# Films with (11-20) faces: ionisation energy, electron affinity and band gap

We look at 15 films with (11-20) faces. The table gives their ionisation energy, electron affinity and band gap. The values were calculated in CP2K with PBE+D4. Before these calculations, the structures had been relaxed with PBE.

```json
[
  {"crystal": "LuAlO3(11-20)", "crystal structure": "R3c", "film": "5.2 Å", "ionisation energy (eV)": 5.963, "electron affinity (eV)": 2.636, "band gap (eV)": 3.33},
  {"crystal": "HgCdSe2(11-20)", "crystal structure": "P3m1", "film": "4.4 Å", "ionisation energy (eV)": 5.677, "electron affinity (eV)": 3.776, "band gap (eV)": 1.90},
  {"crystal": "ZnCdO2(11-20)", "crystal structure": "P3m1", "film": "3.4 Å", "ionisation energy (eV)": 5.903, "electron affinity (eV)": 4.379, "band gap (eV)": 1.52},
  {"crystal": "Ga2SbP(11-20)", "crystal structure": "R3m", "film": "4.1 Å", "ionisation energy (eV)": 5.193, "electron affinity (eV)": 3.750, "band gap (eV)": 1.44},
  {"crystal": "NaAuTe(11-20)", "crystal structure": "P6_3/mmc", "film": "7.1 Å", "ionisation energy (eV)": 4.992, "electron affinity (eV)": 3.602, "band gap (eV)": 1.39},
  {"crystal": "MgHg2SeS2(11-20)", "crystal structure": "P3m1", "film": "6.4 Å", "ionisation energy (eV)": 5.785, "electron affinity (eV)": 4.463, "band gap (eV)": 1.32},
  {"crystal": "GaCuAsBr(11-20)", "crystal structure": "R3m", "film": "8.1 Å", "ionisation energy (eV)": 5.168, "electron affinity (eV)": 3.856, "band gap (eV)": 1.31},
  {"crystal": "AlGa3SbAs3(11-20)", "crystal structure": "P3m1", "film": "8.3 Å", "ionisation energy (eV)": 4.947, "electron affinity (eV)": 3.782, "band gap (eV)": 1.16},
  {"crystal": "AlGa2As3(11-20)", "crystal structure": "P3m1", "film": "8.1 Å", "ionisation energy (eV)": 4.968, "electron affinity (eV)": 3.828, "band gap (eV)": 1.14},
  {"crystal": "Hg2SeS(11-20)", "crystal structure": "P3m1", "film": "8.7 Å", "ionisation energy (eV)": 5.631, "electron affinity (eV)": 4.720, "band gap (eV)": 0.91},
  {"crystal": "CuSi2P3(11-20)", "crystal structure": "P3m1", "film": "3.7 Å", "ionisation energy (eV)": 5.499, "electron affinity (eV)": 4.652, "band gap (eV)": 0.85},
  {"crystal": "AlGaPN(11-20)", "crystal structure": "R3m", "film": "7.0 Å", "ionisation energy (eV)": 4.810, "electron affinity (eV)": 4.125, "band gap (eV)": 0.68},
  {"crystal": "BaCd2Sb2(11-20)", "crystal structure": "P-3m1", "film": "9.7 Å", "ionisation energy (eV)": 3.792, "electron affinity (eV)": 3.111, "band gap (eV)": 0.68},
  {"crystal": "Al5As3P2(11-20)", "crystal structure": "R3m", "film": "6.0 Å", "ionisation energy (eV)": 5.335, "electron affinity (eV)": 5.004, "band gap (eV)": 0.33},
  {"crystal": "Sb(11-20)", "crystal structure": "R-3m", "film": "6.6 Å", "ionisation energy (eV)": 4.814, "electron affinity (eV)": 4.526, "band gap (eV)": 0.29}
]
```

Sort the crystals by ionisation energy. The band gap then mostly grows as well. So a higher ionisation energy tends to mean a larger band gap. The trend fails for Hg2SeS(11-20) and NaAuTe(11-20). Their ionisation energy values are 5.631 eV and 4.992 eV. Their band gap values are 0.91 eV and 1.39 eV. The band gap of Hg2SeS(11-20) is smaller, although its ionisation energy is higher. LuAlO3(11-20) and ZnCdO2(11-20) are almost alike in ionisation energy, with 5.963 eV and 5.903 eV. In band gap they are clearly apart, with 3.33 eV and 1.52 eV. The band gap ranges from 0.29 eV for Sb(11-20) to 3.33 eV for LuAlO3(11-20).